Calculated elastic constant C11, elastic constant C33, formation energy and elastic constant C12 for crystals of space group I4/mmm

The table lists elastic constant C11, elastic constant C33, formation energy and elastic constant C12 for 8 crystals of space group I4/mmm. All values were calculated at the PET-MAD-S 1.6 level with UPET.

```
crystal   C11 (GPa)  C33 (GPa)  formation energy (eV/atom)  C12 (GPa)
Li4AgI5       45.82      43.36                      −1.284       13.9
Pb4CI4        47.68      46.95                      −0.042       22.9
Li4AgBr5      54.86      52.74                      −1.579       22.6
Li4AgCl5      63.12      57.08                      −1.781       27.2
InAu3Sb2      88.36      58.91                      −0.042       85.6
CuAgSn       104.61     140.58                       0.093       49.2
TaNb6        142.41     140.72                      −0.001       93.4
Al3W2        150.48     313.85                       0.058      190.3
```

The order of the crystals by elastic constant C11 matches their order by elastic constant C33 in every position. In the series Li4AgCl5 63.12 GPa, Li4AgBr5 54.86 GPa, Li4AgI5 45.82 GPa, one element is replaced by the next heavier member of its group, and elastic constant C11 falls at each step. For the 3 entries that contain lithium, the mean elastic constant C11 is 54.60 GPa. It is 106.71 GPa for all other entries. The highest elastic constant C11 in the table is that of Al3W2 (150.48 GPa), the lowest that of Li4AgI5 (45.82 GPa).